Net spin moment per atom, density, mean nearest-neighbour distance and formation energy across crystals of three elements

The following table covers 6 crystals of three elements and gives their net spin moment per atom, density, mean nearest-neighbour distance and formation energy as calculated with PBEsol in Quantum ESPRESSO.

| crystal | structure | net moment per atom (μB) | density (g/cm³) | mean nearest-neighbour distance (Å) | formation energy (eV/atom) |
|---|---|---|---|---|---|
| GeFe2O4 | spinel | 1.143 | 5.68 | 1.8759 | −1.3225 |
| VMoN2 | P3m1 | 0.014 | 7.97 | 2.0860 | −0.6924 |
| Sc5NiN6 | P-3m1 | 0.080 | 4.83 | 2.1796 | −1.6454 |
| Co5PtSi3 | Amm2 | 0.467 | 9.14 | 2.2471 | −0.3884 |
| FeCo4Ni3 | P-6m2 | 1.376 | 9.29 | 2.4433 | −0.0082 |
| FeCoPt | Imm2 | 1.602 | 13.78 | 2.5511 | −0.0784 |

A higher formation energy usually goes with a higher density in this set. Compare FeCo4Ni3 and FeCoPt. The formation energy of FeCo4Ni3 is higher, −0.0082 eV/atom against −0.0784 eV/atom, yet its density of 9.29 g/cm³ is lower than the 13.78 g/cm³ of FeCoPt.